**Calculated volume per atom and density, crystals that contain silicon**

For 12 crystals that contain silicon I ran BLYP calculations in SIESTA. The table gives the resulting volume per atom and density.

```
crystal     structure  volume per atom (Å³)  density (g/cm³)
SiO2             Fddd                  14.4            2.315
SiGeO4             Cc                  15.4            2.952
MgSiN2         Pna2_1                  11.2            2.981
Si2GeSnO8          P1                  16.1            3.231
Si3N4           I-43d                  10.1            3.299
TiSi             Pnma                  15.7            4.022
MgZn3Si4N8         P1                  11.0            4.204
ZnSiN2         Pna2_1                  10.9            4.622
ZrSiO4         I4_1/a                  10.4            4.883
CoNiIrSi6        I4mm                  14.8            5.968
ZrHfSi2S2        Imma                  17.9            6.014
HfSi             Pnma                  17.9            9.574
```

The density and the volume per atom show no clear connection here. To get density in g/cm³, I divide the mean atomic mass in u by the volume per atom in Å³ and multiply by 1.6605.

Mean volume per atom: 10.8 Å³ for the 4 crystals that contain nitrogen, 15.3 Å³ for the rest. Compare SiGeO4 and MgSiN2: density 2.952 g/cm³ and 2.981 g/cm³, nearly equal. Volume per atom 15.4 Å³ and 11.2 Å³, clearly apart.

Measured volumes are usually a little smaller than those from BLYP, so the densities here are likely slightly low. Calculations of this kind do not show whether all of these crystals can be made. Some exist only on paper.